## Crystals of space group Cm that contain nitrogen compared by volume per atom and band gap

The table lists the volume per atom and band gap of 9 crystals of space group Cm that contain nitrogen, calculated with PBE+D3 in CP2K.

\begin{tabular}{lrr}
\hline
crystal & volume per atom (Å³) & band gap (eV) \\
\hline
Ga6Sb5N & 26.1 & 0.000 \\
Ga4In2As5N & 22.9 & 0.000 \\
Ga4In2AsN5 & 14.8 & 0.000 \\
Ga4In2As3N3 & 18.4 & 0.000 \\
MgGe2PbN4 & 14.4 & 1.026 \\
Al2InN3 & 12.1 & 1.890 \\
Al4GaInN6 & 11.5 & 2.388 \\
Al2GaN3 & 10.9 & 3.339 \\
GaAl3N4 & 10.8 & 3.578 \\
\hline
\end{tabular}

The table shows a tendency for the volume per atom to decrease as the band gap increases.